Below are the band gaps of 12 crystals of space group C2 that contain oxygen. The values come from LDA calculations done in VASP 6.6.1, not from measurement. The geometries used here come from an earlier relaxation with PBEsol. The mean atomic mass is not a result of the calculations. It follows directly from the formula.

| crystal | band gap (eV) | mean atomic mass (u) |
|---|---|---|
| Hf2SnO6 | 3.51 | 63.5 |
| Hf3GeO8 | 4.47 | 61.3 |
| La2TaNbO8 | 3.66 | 56.6 |
| LaYNb2O8 | 3.48 | 45.1 |
| Zr2SnO6 | 3.66 | 44.1 |
| LuScGe2O7 | 4.00 | 43.4 |
| LaYSi2O7 | 4.64 | 36.0 |
| GeO2 | 3.39 | 34.9 |
| Si2SnO6 | 3.24 | 30.1 |
| ZrSi2O6 | 5.02 | 27.0 |
| Ti2CO6 | 3.16 | 22.6 |
| Si3CO8 | 5.73 | 18.7 |

For these crystals, knowing the band gap tells you little about the mean atomic mass. If we take only the 4 crystals that contain silicon, the mean band gap is 4.66 eV, compared with 3.67 eV for the remaining ones.

With LDA, calculated band gaps usually come out smaller than measured values.